**Bulk modulus, volume per atom and Young's modulus across crystals of 5 elements**

Ran 9 crystals of 5 elements in UPET 0.3.1 with PET-OMat-S. The table lists the resulting bulk modulus, volume per atom and Young's modulus. Mean atomic mass is not a calculated result. It follows from the formula.

```
crystal               bulk modulus (GPa)  volume per atom (Å³)  Young's modulus (GPa)  mean atomic mass (u)
GaInCdSiAs4 (I-4)                     55                  25.7                  77.19                    78
La2AuPt3SiSn3 (P1)                    94                  22.8                  56.58                   144
Ti4Ni2WMoSi8 (Cm)                    157                  14.3                 178.63                    51
Ga4In4Sb3As3P2 (C2)                   50                  28.1                  70.92                    87
MgCdGePbO6 (R3)                      136                  12.1                 161.63                    51
Sc2Al2GaInN6 (P1)                    186                  10.5                 257.03                    34
Zr2PdPtSiGe (Pmm2)                   136                  19.4                 151.88                    97
CrFeOs2Sb6As2 (Cm)                   108                  20.4                 169.88                   114
Ca3Zn6Bi2As3P (P31m)                  48                  23.3                  55.16                    79
```

Sorting by Young's modulus roughly sorts by bulk modulus too. A higher Young's modulus mostly goes with a higher bulk modulus. One case that does not fit: CrFeOs2Sb6As2 against Zr2PdPtSiGe. The Young's modulus of CrFeOs2Sb6As2 is higher (169.88 GPa against 151.88 GPa). Its bulk modulus is lower (108 GPa against 136 GPa).

Not all of these crystals may be possible to make. Calculations of this kind cannot tell. Some are only known on paper.